The density and mean nearest-neighbour distance of crystals of space group C2/m that contain oxygen

We calculated the density and mean nearest-neighbour distance of 9 crystals of space group C2/m that contain oxygen with PBE in SIESTA 5.4.2, and the results are listed below.

| crystal | density (g/cm³) | mean nearest-neighbour distance (Å) |
|---|---|---|
| NaLiCO3 | 2.2 | 1.6086 |
| Na2CO3 | 2.4 | 1.6984 |
| MgSiO3 | 3.2 | 1.7200 |
| AlCo2CuO4 | 5.5 | 1.9051 |
| Li5TaO5 | 4.5 | 1.9877 |
| Hf6SiSnO16 | 8.3 | 2.0174 |
| Hf2NbGeO8 | 8.3 | 2.1368 |
| MgZnO2 | 5.1 | 2.1371 |
| Na2HfZnO4 | 6.1 | 2.1966 |

Of all the crystals in the table, Na2HfZnO4 has the largest mean nearest-neighbour distance at 2.1966 Å, while NaLiCO3 has the smallest mean nearest-neighbour distance at 1.6086 Å. On the whole, crystals with a higher density also have a larger mean nearest-neighbour distance, though not every pair follows this. Not all crystals follow this pattern. The density is higher for Hf6SiSnO16 (8.3 g/cm³) than for MgZnO2 (5.1 g/cm³), whereas the mean nearest-neighbour distance of Hf6SiSnO16 (2.0174 Å) is smaller than that of MgZnO2 (2.1371 Å).